### Computed density and volume per atom for crystals that contain rhenium

We report here the density and volume per atom of 10 crystals that contain rhenium, as calculated at the PBE+D3(BJ) level in VASP.

```
crystal     structure  density (g/cm³)  volume per atom (Å³)
Re2TeSe3       Pmn2_1            10.16                  20.1
Re2Te3Se         P3m1             9.97                  23.1
ReW3S8          P-6m2             7.95                  17.3
HfReSeS3         P3m1             7.49                  19.9
Re3SnSe2S6         Pm             7.44                  19.1
ReW2MoS8        P-6m2             7.27                  17.3
NbReSe2S2       P-6m2             7.24                  19.2
Re2Mo2SeS7       P3m1             6.95                  17.3
V2Re2SeS7          Pm             6.45                  16.7
VReS4           P-3m1             6.17                  16.4
```

The volume per atom and the density broadly increase together across the table. The comparison of NbReSe2S2 with ReW3S8 runs counter to this trend. Although NbReSe2S2 has the larger volume per atom of the two (19.2 Å³ against 17.3 Å³), its density is lower (7.24 g/cm³ against 7.95 g/cm³).

The relation used throughout is that density is the mean atomic mass divided by the volume per atom, where a mass in u and a volume in Å³ require a factor of 1.6605 to give g/cm³. Re2TeSe3 and HfReSeS3 have almost the same volume per atom (20.1 Å³ and 19.9 Å³) but clearly different values of the density (10.16 g/cm³ and 7.49 g/cm³). Of the crystals considered, Re2TeSe3 has the highest density, at 10.16 g/cm³, whereas VReS4, at 6.17 g/cm³, has the lowest.